**Net spin moment per atom, density of states near the Fermi level and degree of spin polarisation near the Fermi level across crystals of space group P2/m**

For 9 crystals of space group P2/m, the net spin moment per atom, density of states near the Fermi level and degree of spin polarisation near the Fermi level were calculated with PBE. The calculations were run in SIESTA, and the results are collected in the table below.

| crystal | net moment per atom (μB) | DOS within 0.2 eV of the Fermi level (states/eV per atom) | degree of spin polarisation (%) |
|---|---|---|---|
| Li2TiNiS4 | 0.2 | 0.24 | 39.67 |
| CoCu2Ag | 0.4 | 0.87 | 66.50 |
| Ni2PdPt | 0.5 | 1.59 | 73.51 |
| Ni5Pt | 0.6 | 1.69 | 75.90 |
| CoNi2Pt | 0.9 | 1.36 | 73.81 |
| FeNiPtIr | 1.1 | 1.01 | 35.61 |
| FeCoNiPt | 1.4 | 0.87 | 59.80 |
| MnFeNiPt | 1.8 | 1.14 | 61.50 |
| Fe2CoPd | 1.9 | 0.97 | 70.70 |

The degree of spin polarisation near the Fermi level and the density of states near the Fermi level tend to increase together. The tendency does not hold for CoCu2Ag and FeNiPtIr. Of the two, CoCu2Ag has the higher degree of spin polarisation near the Fermi level, at 66.50 % compared with 35.61 %. Its density of states near the Fermi level, however, is lower: 0.87 states/eV per atom compared with 1.01 states/eV per atom. The density of states near the Fermi level ranges from 0.24 states/eV per atom for Li2TiNiS4 to 1.69 states/eV per atom for Ni5Pt. The 6 crystals that contain platinum have a mean density of states near the Fermi level of 1.28 states/eV per atom. For the others, the mean is 0.69 states/eV per atom.

Not all of these crystals are necessarily possible to make. Calculations of this kind cannot show this, and some crystals exist only on paper.